The table lists the mean nearest-neighbour distance, formation energy and density of 11 crystals that contain molybdenum, calculated with LDA in Quantum ESPRESSO 7.5.

```
crystal             mean nearest-neighbour distance (Å)  formation energy (eV/atom)  density (g/cm³)
BaSrZnMoO6 (F-43m)                               2.0964                       -2.71              6.5
HfW2MoN2 (P4mm)                                  2.1396                       -0.89             15.3
NbMoN2 (P-3m1)                                   2.1645                       -1.15              9.0
NbMoO4 (P-42_1m)                                 1.9728                       -2.62              6.3
TaMoN2 (P-3m1)                                   2.1711                       -1.11             12.6
CaMoTe2Cl (I-4m2)                                2.6171                       -0.63              5.2
Hf2Mo2C3N (R3m)                                  2.1861                       -0.76             11.6
NiMo2B2 (Immm)                                   2.0616                       -0.54              9.1
Mo2As2O (R-3m)                                   2.0958                       -0.25              6.2
Sr2TiMoO6 (P4/mmm)                               2.0867                       -3.22              5.9
ReMoP2 (P-3m1)                                   2.4121                       -0.44             10.3
```

Across the table, knowing the density of a crystal says little about its mean nearest-neighbour distance. The mean density is 12.1 g/cm³ among the 4 crystals that contain nitrogen and 7.1 g/cm³ among the others.

Volumes from LDA are usually slightly smaller than measured ones, which makes the densities slightly too high.